## Computed volume per atom, Young's modulus and Debye temperature for crystals that contain tellurium

The table lists the volume per atom, Young's modulus and Debye temperature of 18 crystals that contain tellurium, calculated with PET-OMAD-S in UPET.

| crystal | structure | volume per atom (Å³) | Young's modulus (GPa) | elastic Debye temperature (K) |
|---|---|---|---|---|
| Pd4TeSe7 | P3m1 | 19.68 | 58 | 204.7 |
| Be4Te3Se | P-4m2 | 20.76 | 103 | 347.4 |
| Mg3ZnTeSe3 | Imma | 21.27 | 86 | 315.6 |
| Ag2Te | P2_1/c | 21.89 | 45 | 164.0 |
| RhTe2 | Pa-3 | 22.35 | 122 | 270.9 |
| GeTe | NiAs type | 26.16 | 68 | 230.0 |
| Ge2SnTe2Se | P3m1 | 26.27 | 63 | 223.1 |
| Zn4Te3Se | R3m | 26.58 | 62 | 229.7 |
| SrHfSb2Te2 | P4mm | 27.49 | 63 | 196.8 |
| Mg2TeS | R3m | 27.52 | 36 | 228.2 |
| Pb4TeSeS2 | R3m | 28.20 | 62 | 188.2 |
| Zn7CdTe8 | R3m | 28.74 | 56 | 209.3 |
| NaAgHgTe2 | P-4m2 | 29.68 | 33 | 147.9 |
| Hg5TeSe4 | Imm2 | 29.91 | 36 | 138.4 |
| HgPbTe2 | R-3m | 30.00 | 32 | 121.7 |
| ZnCd4Te3Se2 | Imm2 | 30.46 | 42 | 176.9 |
| Cd2TeSe | P-4m2 | 31.10 | 37 | 164.2 |
| Cd2HgTe2Se | I-4m2 | 32.24 | 34 | 145.0 |

- The highest Debye temperature in the table belongs to Be4Te3Se (347.4 K). The lowest belongs to HgPbTe2 (121.7 K).
- Young's modulus and Debye temperature broadly go together in this set, with a higher Young's modulus usually matched by a higher Debye temperature.
- The tendency does not hold for Pb4TeSeS2 compared with Mg2TeS. Although the Young's modulus of Pb4TeSeS2 is higher, 62 GPa as opposed to 36 GPa, its Debye temperature of 188.2 K is lower than the 228.2 K of Mg2TeS.
- Separating the table into the 4 crystals that contain mercury and the rest gives mean values of Debye temperature of 138.2 K and 224.9 K, respectively.

The calculations say nothing about whether each of these crystals can be produced. A number of them exist on paper only.